We calculated the density and volume per atom for 9 crystals that contain boron and collected the results in the table below. The method was r2SCAN, and the program was GPAW 26.7.0. Unlike the other columns, the mean atomic mass needed no calculation. We worked it out from the formula.

```
crystal	structure	density (g/cm³)	mean atomic mass (u)	volume per atom (Å³)
AlB3P4	P-43m	2.7	22.9	13.869
Al3BAs4	P-43m	4.0	48.9	20.481
In3BP2N2	P-4m2	5.5	55.7	16.748
Zr2BC2	I4/mmm	6.0	43.5	12.007
AlBAs2	P-4m2	4.3	46.9	18.154
B2AsN	Pmn2_1	4.8	27.6	9.562
In2B3As5	Imm2	5.7	63.7	18.678
AlIn2BAs4	Pmm2	5.2	70.9	22.857
MnB2	R-3m	5.6	25.5	7.531
```

The volume per atom and the mean atomic mass tended to move together. Crystals whose volume per atom was larger mostly had a mean atomic mass that was higher. Not all crystals followed this. Compared with B2AsN, AlB3P4 had a larger volume per atom, 13.869 Å³ against 9.562 Å³, and still a lower mean atomic mass, 22.9 u against 27.6 u. The 4 crystals that contain aluminium had a mean volume per atom of 18.840 Å³. For the other crystals the mean was 12.905 Å³.